Listed below are 10 crystals that contain hafnium. Their formation energy, minimum optical phonon frequency, mean nearest-neighbour distance and density were calculated in VASP 6.6.1 with LAK.

```
crystal,structure,formation energy (eV/atom),min. optical phonon at Γ (cm⁻¹),mean nearest-neighbour distance (Å),density (g/cm³)
SrHfSe3,cubic perovskite,-1.560,-68,2.83,5.83
SrHfS3,cubic perovskite,-1.972,-71,2.70,4.86
HfPtSi,half-Heusler,-1.080,180,2.64,11.76
HfNiGe,half-Heusler,-0.692,190,2.55,10.12
HfNiSi,half-Heusler,-0.726,240,2.51,9.02
HfPbO3,cubic perovskite,-2.924,-109,2.24,10.10
SrHfO3,cubic perovskite,-3.740,46,2.23,7.42
HfO2,P4_2/nmc,-3.904,16,2.05,10.36
HfSiC2,P-4m2,-0.075,233,2.01,7.22
HfSi2GeO8,Immm,-2.721,75,1.83,6.35
```

The highest minimum optical phonon frequency belongs to HfNiSi at 240 cm⁻¹, the lowest minimum optical phonon frequency to HfPbO3 at -109 cm⁻¹. Mostly, a crystal with a higher formation energy also has a higher minimum optical phonon frequency.

An exception is SrHfS3: its formation energy is higher than that of SrHfO3 (-1.972 eV/atom against -3.740 eV/atom), yet its minimum optical phonon frequency is lower (-71 cm⁻¹ against 46 cm⁻¹). The 4 crystals that contain silicon have a mean minimum optical phonon frequency of 182 cm⁻¹, the others 1 cm⁻¹. Phonon frequencies listed as negative are imaginary. Where they occur, the structure is not stable in this form.